Table of band gap, work function and mean nearest-neighbour distance for films with (11-20) faces

PBEsol calculations in the unnamed plane-wave code supplied the band gap, work function and mean nearest-neighbour distance of the 12 films with (11-20) faces in the following table.

| crystal | crystal structure | film | band gap (eV) | work function (eV) | mean nearest-neighbour distance (Å) |
|---|---|---|---|---|---|
| ThY2Cd6(11-20) | – | 8 Å, Y at the surface | 0.000 | 4.0 | 3.028 |
| Th3Cd4Hg2(11-20) | – | 7 Å, Cd at the surface | 0.000 | 4.0 | 3.007 |
| ScGa3C3(11-20) | P-6m2 | 5.1 Å | 0.000 | 4.0 | 1.984 |
| Na2MnN2(11-20) | P-3m1 | 4.5 Å | 0.000 | 2.1 | 1.984 |
| LaCoO3(11-20) | R-3c | 8.1 Å | 0.000 | 4.9 | 1.969 |
| TiAlMoC(11-20) | P-3m1 | 4.5 Å | 0.000 | 3.9 | 2.196 |
| TaC(11-20) | WC type | 6.0 Å | 0.000 | 4.0 | 2.107 |
| RuMo(11-20) | WC type | 8.2 Å | 0.000 | 4.3 | 2.567 |
| FeCo2(11-20) | P-6m2 | 6.1 Å | 0.000 | 4.4 | 2.373 |
| CuAuSn2(11-20) | P312 | 11.0 Å | 0.000 | 4.4 | 2.635 |
| ZnCu(11-20) | R-3m | 3.9 Å | 0.000 | 4.1 | 2.497 |
| PbTe(11-20) | NiAs type | 6.7 Å | 0.000 | 4.4 | 3.145 |

Between work function and mean nearest-neighbour distance the table reveals no consistent trend. The largest mean nearest-neighbour distance belongs to PbTe(11-20) (3.145 Å) and the smallest to LaCoO3(11-20) (1.969 Å).